We calculated the density of states near the Fermi level and lattice parameter a of 9 crystals of space group Pm-3. The calculations used PBEsol and were run in VASP 6.6.1. The mean atomic mass comes from the formula, not from the calculations.

```
crystal  DOS within 0.2 eV of the Fermi level (states/eV per atom)  mean atomic mass (u)  a (Å)
Ta6GaPb                                                       1.34                   170  5.228
Ta6AlGa                                                       1.29                   148  5.141
Nb6InSn                                                       1.47                    99  5.256
V6NiSn                                                        1.72                    60  4.763
V6NiGe                                                        1.62                    55  4.662
Cr6AlGa                                                       0.66                    51  4.538
V6AlGe                                                        1.67                    51  4.729
V6GaSi                                                        1.62                    50  4.687
V6NiSi                                                        1.70                    49  4.632
```

The lattice parameter a and the mean atomic mass tend to rise together. A larger lattice parameter a usually comes with a higher mean atomic mass. V6AlGe and V6NiGe break the tendency. With 4.729 Å, V6AlGe has a larger lattice parameter a than V6NiGe, which has 4.662 Å. Yet the mean atomic mass of V6AlGe, 51 u, is lower than that of V6NiGe, 55 u.

Down the group, the lattice parameter a rises without a break: V6NiSi 4.632 Å, V6NiGe 4.662 Å, V6NiSn 4.763 Å. Nb6InSn has the largest lattice parameter a in the table, 5.256 Å. Cr6AlGa has the smallest, 4.538 Å. The 5 crystals that contain vanadium have a mean lattice parameter a of 4.695 Å. The others have a mean of 5.041 Å.